We look at the band gaps of 7 crystals that contain cadmium. The numbers are calculated, not measured. The method is TPSS, and the program is Quantum ESPRESSO. The geometries come from an earlier relaxation with r2SCAN. The column for mean atomic mass comes from the chemical formula alone.

| crystal | structure | mean atomic mass (u) | band gap (eV) |
|---|---|---|---|
| MgZn2CdSi2O8 | C2/m | 32.26 | 2.532 |
| CdF2 | P3_121 | 50.14 | 2.455 |
| CdF2 | rutile | 50.14 | 3.316 |
| MgCd2S3 | P6_3mc | 57.55 | 1.838 |
| CdZnS2 | R3m | 60.48 | 1.521 |
| CdS | P6_3mc | 72.23 | 1.314 |
| Cs2Cd2Br3Cl3 | R-3m | 83.67 | 1.292 |

The band gap and the mean atomic mass tend to move in opposite directions. A larger band gap mostly comes with a lower mean atomic mass. Compare CdF2 (rutile) with MgZn2CdSi2O8. The band gap of CdF2 (rutile) is larger, 3.316 eV against 2.532 eV. But the mean atomic mass of CdF2 (rutile) is higher, 50.14 u against 32.26 u.